Calculations with PBEsol in the unnamed code have given us the elastic constant C12, minimum optical phonon frequency and transverse speed of sound of 12 crystals of space group I4/mmm, which are set out in the table below.

\begin{tabular}{lrrr}
\hline
crystal & C12 (GPa) & min. optical phonon at Γ (cm⁻¹) & transverse speed of sound (km/s) \\
\hline
Ta2NbC3 & 258.98 & 137.0 & 4.382 \\
V7Cu & 156.85 & 158.3 & 2.794 \\
ThNi2Si2 & 103.60 & 103.5 & 3.038 \\
Zr4CN3 & 112.20 & 158.7 & 4.871 \\
Ca4P2O & 21.61 & 103.0 & 4.182 \\
Nb3Cu2 & 154.62 & 105.2 & 2.668 \\
Nb3CN2 & 296.62 & 126.2 & 4.573 \\
Ca4Sb2O & 26.08 & 75.3 & 2.965 \\
Ca4As2O & 22.46 & 103.8 & 3.542 \\
Ti4CN2 & 159.53 & 239.2 & 5.174 \\
Al3InN4 & 163.37 & 191.7 & 5.505 \\
ZrV2C3 & 182.85 & 208.3 & 5.430 \\
\hline
\end{tabular}

Of all the entries, Al3InN4 shows the highest transverse speed of sound, namely 5.505 km/s, and Nb3Cu2 the lowest, namely 2.668 km/s. The table suggests that a higher transverse speed of sound goes, more often than not, with a higher minimum optical phonon frequency. The comparison between Ca4P2O and V7Cu runs the other way. Although the transverse speed of sound of Ca4P2O is higher, at 4.182 km/s against 2.794 km/s, its minimum optical phonon frequency is lower, at 103.0 cm⁻¹ against 158.3 cm⁻¹. The comparison of ThNi2Si2 with Nb3Cu2 also runs against the trend, since ThNi2Si2 reaches a higher transverse speed of sound (3.038 km/s versus 2.668 km/s) but its minimum optical phonon frequency (103.5 cm⁻¹) is lower than that of Nb3Cu2 (105.2 cm⁻¹). Along Ca4P2O 4.182 km/s, Ca4As2O 3.542 km/s, Ca4Sb2O 2.965 km/s, where only one element is replaced by the next one down its group, each step brings a drop in the transverse speed of sound. The 4 crystals that contain nitrogen have a mean transverse speed of sound of 5.031 km/s, against 3.625 km/s for the remaining ones.